**Crystals of three elements: calculated shear modulus and phonon-limited resistivity at 300 K**

For 6 crystals of three elements, the shear modulus and phonon-limited resistivity at 300 K were calculated with r2SCAN in the unnamed plane-wave code. The values are collected in the following table.

```
crystal     structure  shear modulus (GPa)  resistivity from phonons at 300 K (μΩ cm)
Ta2RuW         P4/mmm               110.09                                       11.5
TaAlIr2        P4/mmm               144.75                                        8.5
AlCuRh   half-Heusler                 5.24                                       22.7
TaWMo2        Heusler               119.91                                        4.7
ZrTaAl2        P4/mmm                70.42                                       15.4
TaNb2W        Heusler                55.52                                       10.6
```

In general, a higher shear modulus goes with a lower phonon-limited resistivity at 300 K, although the trend is not strict. The trend does not hold for Ta2RuW and TaNb2W. Although the shear modulus of Ta2RuW is higher, at 110.09 GPa compared with 55.52 GPa, its phonon-limited resistivity at 300 K is higher: 11.5 μΩ cm against 10.6 μΩ cm. The shear modulus ranges from 5.24 GPa for AlCuRh to 144.75 GPa for TaAlIr2.